Crystals that contain nickel: maximum atomic spin moment and mean nearest-neighbour distance

We calculated the maximum atomic spin moment and mean nearest-neighbour distance of 19 crystals that contain nickel with PBEsol, using the unnamed code. The table collects the results. The mean atomic mass is not a calculated result. It follows from the formula.

```json
[
  {"crystal": "NiIr4", "structure": "R-3m", "mean atomic mass (u)": 165.51, "max. spin moment of an atom (μB)": 0.05, "mean nearest-neighbour distance (Å)": 2.6138},
  {"crystal": "Al4CoNi3", "structure": "P4/mmm", "mean atomic mass (u)": 42.87, "max. spin moment of an atom (μB)": 0.49, "mean nearest-neighbour distance (Å)": 2.4670},
  {"crystal": "BaNi4O8", "structure": "R-3m", "mean atomic mass (u)": 38.47, "max. spin moment of an atom (μB)": 0.72, "mean nearest-neighbour distance (Å)": 1.9499},
  {"crystal": "NaNiO2", "structure": "R-3m", "mean atomic mass (u)": 28.42, "max. spin moment of an atom (μB)": 0.74, "mean nearest-neighbour distance (Å)": 2.0565},
  {"crystal": "NiPd3", "structure": "Cu3Au type", "mean atomic mass (u)": 94.49, "max. spin moment of an atom (μB)": 0.80, "mean nearest-neighbour distance (Å)": 2.6816},
  {"crystal": "CoNiPtRu", "structure": "P4mm", "mean atomic mass (u)": 103.44, "max. spin moment of an atom (μB)": 1.06, "mean nearest-neighbour distance (Å)": 2.5465},
  {"crystal": "VNiAsO6", "structure": "Cc", "mean atomic mass (u)": 31.17, "max. spin moment of an atom (μB)": 1.50, "mean nearest-neighbour distance (Å)": 1.7188},
  {"crystal": "TiZn2Ni2SiO8", "structure": "Imm2", "mean atomic mass (u)": 32.29, "max. spin moment of an atom (μB)": 1.51, "mean nearest-neighbour distance (Å)": 1.8278},
  {"crystal": "Co3Ni5", "structure": "P2/m", "mean atomic mass (u)": 58.78, "max. spin moment of an atom (μB)": 1.71, "mean nearest-neighbour distance (Å)": 2.4304},
  {"crystal": "Fe2NiRu", "structure": "P4/mmm", "mean atomic mass (u)": 67.86, "max. spin moment of an atom (μB)": 2.24, "mean nearest-neighbour distance (Å)": 2.4446},
  {"crystal": "Fe5Ni2", "structure": "C2/m", "mean atomic mass (u)": 56.66, "max. spin moment of an atom (μB)": 2.37, "mean nearest-neighbour distance (Å)": 2.4282},
  {"crystal": "FeCo2Ni4", "structure": "R-3m", "mean atomic mass (u)": 58.35, "max. spin moment of an atom (μB)": 2.41, "mean nearest-neighbour distance (Å)": 2.4451},
  {"crystal": "FeCo2Ni", "structure": "Pmmm", "mean atomic mass (u)": 58.10, "max. spin moment of an atom (μB)": 2.46, "mean nearest-neighbour distance (Å)": 2.4575},
  {"crystal": "Al3Fe2Ni3", "structure": "Amm2", "mean atomic mass (u)": 46.09, "max. spin moment of an atom (μB)": 2.49, "mean nearest-neighbour distance (Å)": 2.4284},
  {"crystal": "MnFe2Ni3", "structure": "C2/m", "mean atomic mass (u)": 57.12, "max. spin moment of an atom (μB)": 2.55, "mean nearest-neighbour distance (Å)": 2.4510},
  {"crystal": "MnNiF6", "structure": "R-3", "mean atomic mass (u)": 28.45, "max. spin moment of an atom (μB)": 2.58, "mean nearest-neighbour distance (Å)": 1.8387},
  {"crystal": "FeCo4Ni4", "structure": "I4/mmm", "mean atomic mass (u)": 58.48, "max. spin moment of an atom (μB)": 2.61, "mean nearest-neighbour distance (Å)": 2.4430},
  {"crystal": "MnFe3Ni2Pt2", "structure": "Pmmm", "mean atomic mass (u)": 91.25, "max. spin moment of an atom (μB)": 3.00, "mean nearest-neighbour distance (Å)": 2.5401},
  {"crystal": "Fe2NiPd5", "structure": "I4/mmm", "mean atomic mass (u)": 87.81, "max. spin moment of an atom (μB)": 3.27, "mean nearest-neighbour distance (Å)": 2.6659}
]
```

The maximum atomic spin moment ranges from 0.05 μB for NiIr4 up to 3.27 μB for Fe2NiPd5. Sorting by mean atomic mass does not bring the maximum atomic spin moment into any clear order. If we group by whether the crystals contain iron, the 9 that do average 2.60 μB in maximum atomic spin moment, and the others 1.12 μB.